For 9 germanium interstitials, the table gives the maximum shift of a host atom, gap between filled and empty levels and defect formation energy obtained from PBEsol calculations in the unnamed plane-wave code.

```
crystal     crystal structure                                                                       defect  max. shift of a host atom (Å)  gap between filled and empty levels (eV)  defect formation energy (eV)
ScInSiGeO7                 P1                                            Ge interstitial, cell of 34 atoms                            1.4                                     1.920                           3.6
Ge2SnO6                    C2                                            Ge interstitial, cell of 37 atoms                            1.5                                     1.657                           1.2
Si2GeN4                    P1                                            Ge interstitial, cell of 29 atoms                            0.3                                     0.948                           4.3
SiGe5N8                    Pm                                            Ge interstitial, cell of 29 atoms                            0.5                                     0.318                           4.4
Ge3N4                   I-43d                                            Ge interstitial, cell of 29 atoms                            1.1                                     0.072                           7.6
Si3Ge11                    Cm                                            Ge interstitial, cell of 43 atoms                            0.2                                     0.000                           3.5
Si2Ge                   P-3m1  Ge interstitial, −1.2% biaxial strain in the (0001) plane, cell of 55 atoms                            0.2                                     0.000                           3.4
Si9Ge                      Cm                                            Ge interstitial, cell of 31 atoms                            0.2                                     0.000                           3.4
Ge2TeS                     Pm                                            Ge interstitial, cell of 33 atoms                            0.8                                     0.000                           0.9
```

Crystals with a larger maximum shift of a host atom mostly have a larger gap between filled and empty levels as well. The tendency does not hold for the Ge interstitial in Ge3N4 and the Ge interstitial in Si2GeN4. Of the two, the Ge interstitial in Ge3N4 has the larger maximum shift of a host atom (1.1 Å against 0.3 Å), while its gap between filled and empty levels is smaller: 0.072 eV against 0.948 eV.